## Mean nearest-neighbour distance and surface energy of films with (001) faces: calculated values

In the table, calculated values of the mean nearest-neighbour distance and surface energy are given for 9 films with (001) faces. The calculations were performed with UPET at the PET-OMAD-S level.

```
crystal	crystal structure	film	mean nearest-neighbour distance (Å)	surface energy (J/m²)
ScSe(001)	rock salt	10.9 Å	2.6551	0.437
MgInBr3(001)	Pnma	22.7 Å	2.7340	0.076
LiScTe4(001)	P2_1/c	10.4 Å	2.7692	0.305
BaF2(001)	Pnma	4.0 Å	2.5268	0.369
TiAl4Mo(001)	C2/m	6.0 Å	2.6650	1.802
ZrSi2(001)	Fddd	6.7 Å	2.5626	1.746
W(001)	bcc	14.3 Å	2.6811	4.292
Ti3Sn(001)	Cmcm	7.1 Å	2.7951	1.687
RuS2(001)	Pnnm	14.4 Å	2.2306	1.602
```

The extremes of the mean nearest-neighbour distance are given by Ti3Sn(001) with 2.7951 Å at the upper end and by RuS2(001) with 2.2306 Å at the lower end. From the values obtained, no clear connection between the mean nearest-neighbour distance and the surface energy is found. Although TiAl4Mo(001) and W(001) have almost equal mean nearest-neighbour distances (2.6650 Å and 2.6811 Å), a clear difference in the surface energy is found, with 1.802 J/m² against 4.292 J/m².